**Computed values of density of states near the Fermi level, degree of spin polarisation near the Fermi level and net spin moment per atom across crystals that contain palladium**

Calculations with r2SCAN in Quantum ESPRESSO 7.5 were carried out for 9 crystals that contain palladium. The table gives the resulting density of states near the Fermi level, degree of spin polarisation near the Fermi level and net spin moment per atom. All calculations were performed on structures that had been relaxed beforehand with PBE. The mean atomic mass is obtained from the composition and does not depend on the calculations.

<table>
<tr><th>crystal</th><th>structure</th><th>mean atomic mass (u)</th><th>DOS within 0.2 eV of the Fermi level (states/eV per atom)</th><th>degree of spin polarisation (%)</th><th>net moment per atom (μB)</th></tr>
<tr><td>NiPd</td><td>P4/mmm</td><td>82.6</td><td>1.41</td><td>82</td><td>0.593</td></tr>
<tr><td>Ni3Pd</td><td>Cmmm</td><td>70.6</td><td>1.36</td><td>80</td><td>0.639</td></tr>
<tr><td>Cu6PdRuN2</td><td>P4/mmm</td><td>61.7</td><td>0.39</td><td>72</td><td>0.198</td></tr>
<tr><td>CoNi2Pd</td><td>P4/mmm</td><td>70.7</td><td>0.93</td><td>63</td><td>0.929</td></tr>
<tr><td>MnFe3Pd2Pt2</td><td>P4mm</td><td>103.2</td><td>0.59</td><td>59</td><td>1.934</td></tr>
<tr><td>Fe3NiPdPt</td><td>Pmm2</td><td>88.0</td><td>0.55</td><td>57</td><td>1.820</td></tr>
<tr><td>FeCoNiPd</td><td>Pmmm</td><td>70.0</td><td>0.59</td><td>49</td><td>1.511</td></tr>
<tr><td>MnFeNiPd</td><td>Pmmm</td><td>69.0</td><td>0.48</td><td>48</td><td>2.070</td></tr>
<tr><td>Fe2CoPd</td><td>P4/mmm</td><td>69.3</td><td>0.38</td><td>41</td><td>2.081</td></tr>
</table>

As a rule, the crystals whose net spin moment per atom is larger are those whose degree of spin polarisation near the Fermi level is lower. The tendency is not without exceptions. Not every pair follows the trend, however. MnFe3Pd2Pt2 has a larger net spin moment per atom than FeCoNiPd, with 1.934 μB compared with 1.511 μB, but its degree of spin polarisation near the Fermi level of 59 % is higher than the 49 % of FeCoNiPd. The 5 crystals that contain iron have a mean net spin moment per atom of 1.883 μB, compared with 0.590 μB for the remaining ones.